The table lists the distance to the site's neighbours and maximum atomic spin moment of 9 carbon-doped crystals. We calculate all values with r2SCAN in VASP.

| crystal | crystal structure | defect | mean distance to neighbours (Å) | max. spin moment of an atom (μB) |
|---|---|---|---|---|
| Ca3LiMgB3N6 | R-3m | C-doped, cell of 28 atoms | 1.4226 | 0.296 |
| Si3Sn3N8 | P-6 | C-doped, cell of 28 atoms | 1.8351 | 0.404 |
| Ge3N4 | P31c | C-doped, cell of 28 atoms | 1.9030 | 0.424 |
| Si5GeN8 | R-3m | C-doped, cell of 28 atoms | 1.9313 | 0.345 |
| Al5InN6 | Cm | C-doped, cell of 36 atoms | 2.0154 | 0.324 |
| Ti3CrN4 | P4/mmm | C-doped, cell of 32 atoms | 2.0931 | 2.700 |
| AlIn3N4 | Pm | C-doped, cell of 32 atoms | 2.1263 | 0.290 |
| MgSnN2 | R3m | C-doped, cell of 28 atoms | 2.1466 | 0.412 |
| SrMg2N2 | P-3m1 | C-doped, cell of 30 atoms | 2.2742 | 0.327 |

C-doped SrMg2N2 has the largest distance to the site's neighbours in the table (2.2742 Å), and C-doped Ca3LiMgB3N6 has the smallest distance to the site's neighbours (1.4226 Å). In this set, the distance to the site's neighbours does not follow the maximum atomic spin moment in any evident way.